## Crystals of space group R-3m: formation energy, Poisson's ratio and minimum optical phonon frequency

This table collects 12 crystals of space group R-3m together with their formation energy, Poisson's ratio and minimum optical phonon frequency. The values come from calculations with MACE-MPA-0, run in MACE. You do not need a calculation for the mean atomic mass: it comes straight from the formula.

```
crystal,formation energy (eV/atom),mean atomic mass (u),Poisson's ratio,min. optical phonon at Γ (cm⁻¹)
LaCuPO,-1.83,62,0.3164,75.05
Hf4NbN5,-1.67,88,0.3084,69.70
Sc6InN7,-1.63,34,0.2045,76.80
Sc2AsSe,-1.54,61,0.2119,136.11
Zr5C2N3,-1.45,52,0.2329,99.29
LiSbO2,-1.40,40,0.3965,-196.67
Sc2AlGa2N5,-1.01,33,0.2758,76.02
AuSbO2,-0.74,88,0.4033,-104.43
Hf3Sn3N8,-0.73,72,0.2934,42.53
Al3Co,-0.17,35,0.3108,94.80
TaVSi2,-0.07,72,0.2738,149.16
Ga2In3N5,0.18,55,0.2884,-131.51
```

The highest Poisson's ratio belongs to AuSbO2 (0.4033), and the lowest to Sc6InN7 (0.2045). As a general tendency, the minimum optical phonon frequency is lower where the Poisson's ratio is higher. LaCuPO and Ga2In3N5 go against this. With 0.3164, LaCuPO has the higher Poisson's ratio (for Ga2In3N5 it is 0.2884), but the minimum optical phonon frequency of LaCuPO, 75.05 cm⁻¹, is higher than that of Ga2In3N5, -131.51 cm⁻¹. TaVSi2 and Sc6InN7 are another exception: TaVSi2 has the higher Poisson's ratio (0.2738 against 0.2045), yet its minimum optical phonon frequency is higher than that of Sc6InN7 (149.16 cm⁻¹ against 76.80 cm⁻¹). A similar Poisson's ratio does not mean a similar minimum optical phonon frequency: Hf3Sn3N8 and Ga2In3N5 have 0.2934 and 0.2884, but 42.53 cm⁻¹ and -131.51 cm⁻¹. The crystals that contain oxygen, 3 in all, have a mean Poisson's ratio of 0.3721, while the other crystals have a mean of 0.2667. Phonon tables like this one list imaginary frequencies as negative values. Whenever one appears, the structure is not stable in this form.